### Calculated ionisation energy, band gap and electron affinity of films that contain zinc

For 12 films that contain zinc I computed the ionisation energy, band gap and electron affinity with PBEsol+D3(BJ). The calculations were carried out in SIESTA 5.4.2, and the table summarizes the results. Before these calculations, I had relaxed all structures with PBEsol.

```json
[
  {"crystal": "MgZnCd3Te5(11-20)", "crystal structure": "R3m", "film": "9.0 Å", "ionisation energy (eV)": 5.4, "band gap (eV)": 1.870, "electron affinity (eV)": 3.491},
  {"crystal": "Zn3Hg3Te2Se4(100)", "crystal structure": "–", "film": "11 Å, Te at the surface", "ionisation energy (eV)": 4.8, "band gap (eV)": 0.668, "electron affinity (eV)": 4.126},
  {"crystal": "Zn4HgS5(11-20)", "crystal structure": "R3m", "film": "3.8 Å", "ionisation energy (eV)": 6.1, "band gap (eV)": 2.704, "electron affinity (eV)": 3.397},
  {"crystal": "ZnSiCS(11-20)", "crystal structure": "R3m", "film": "8.2 Å", "ionisation energy (eV)": 4.7, "band gap (eV)": 0.714, "electron affinity (eV)": 4.006},
  {"crystal": "InGaZnO4(11-20)", "crystal structure": "R3m", "film": "5.0 Å", "ionisation energy (eV)": 5.8, "band gap (eV)": 1.219, "electron affinity (eV)": 4.609},
  {"crystal": "ZnHgSe2(100)", "crystal structure": "–", "film": "11 Å, Se at the surface", "ionisation energy (eV)": 5.4, "band gap (eV)": 1.088, "electron affinity (eV)": 4.321},
  {"crystal": "ZnCdTe2(11-20)", "crystal structure": "R3m", "film": "4.4 Å", "ionisation energy (eV)": 5.4, "band gap (eV)": 2.492, "electron affinity (eV)": 2.950},
  {"crystal": "K4ZnAs2(11-20)", "crystal structure": "R-3m", "film": "5.7 Å", "ionisation energy (eV)": 1.6, "band gap (eV)": 0.947, "electron affinity (eV)": 0.640},
  {"crystal": "ZnSnO3(0001)", "crystal structure": "R-3", "film": "9.4 Å", "ionisation energy (eV)": 6.8, "band gap (eV)": 2.228, "electron affinity (eV)": 4.622},
  {"crystal": "Zn3Hg3Se4S2(100)", "crystal structure": "–", "film": "11 Å, S at the surface", "ionisation energy (eV)": 5.5, "band gap (eV)": 1.173, "electron affinity (eV)": 4.356},
  {"crystal": "Mg3ZnO4(010)", "crystal structure": "C2/m", "film": "6.0 Å", "ionisation energy (eV)": 4.5, "band gap (eV)": 1.589, "electron affinity (eV)": 2.944},
  {"crystal": "ZnCd3Se4(010)", "crystal structure": "Cm", "film": "4.2 Å", "ionisation energy (eV)": 5.9, "band gap (eV)": 2.566, "electron affinity (eV)": 3.345}
]
```

At 2.704 eV, the band gap of Zn4HgS5(11-20) is the largest in the table. The smallest band gap, 0.668 eV, belongs to Zn3Hg3Te2Se4(100). On the whole, the band gap rises with the ionisation energy: where the ionisation energy is higher, the band gap is mostly larger too. I find a departure from this tendency in InGaZnO4(11-20) and ZnCdTe2(11-20). The ionisation energy is 5.8 eV for InGaZnO4(11-20) and 5.4 eV for ZnCdTe2(11-20), so it is higher for InGaZnO4(11-20), yet the band gap of InGaZnO4(11-20), 1.219 eV, is smaller than the 2.492 eV of ZnCdTe2(11-20). Although the ionisation energy is almost equal for ZnCdTe2(11-20) (5.4 eV) and Zn3Hg3Se4S2(100) (5.5 eV), the band gap is 2.492 eV for the former and 1.173 eV for the latter. The 3 crystals that contain cadmium have a mean band gap of 2.309 eV, compared with 1.370 eV for the remaining ones.